## Results for crystals of space group R3: refractive index, static permittivity, density and volume per atom

This table contains calculated values of refractive index, static permittivity, density and volume per atom for 6 crystals of space group R3. The calculations used PBEsol and were carried out in VASP.

```
crystal        long-wavelength refractive index  static relative permittivity  density (g/cm³)  volume per atom (Å³)
Li2GeTeO6                                   1.9                            11              4.9                 10.47
Lu2ScAlO6                                   2.1                            17              7.5                 11.48
Na2GeTeO6                                   1.8                             8              4.7                 12.18
BaSr2Al3Ge3H3                               3.8                            20              4.4                 19.42
CsCdAs3O6                                   1.9                             9              4.3                 19.89
Al2S3                                       2.3                             9              2.4                 20.92
```

A larger volume per atom is mostly accompanied by a lower density. Lu2ScAlO6 and Li2GeTeO6 deviate from this tendency. Lu2ScAlO6 has the larger volume per atom of the two (11.48 Å³ against 10.47 Å³), yet its density is higher than that of Li2GeTeO6 (7.5 g/cm³ against 4.9 g/cm³). The mean atomic mass is 52 u for Lu2ScAlO6 and 31 u for Li2GeTeO6. This difference accounts for the higher density of Lu2ScAlO6, despite its larger volume per atom, because density equals mean atomic mass over volume per atom. Volume per atom ranges from 10.47 Å³ for Li2GeTeO6 to 20.92 Å³ for Al2S3. It cannot be concluded from these calculations that all of these crystals can be made. Some exist only on paper.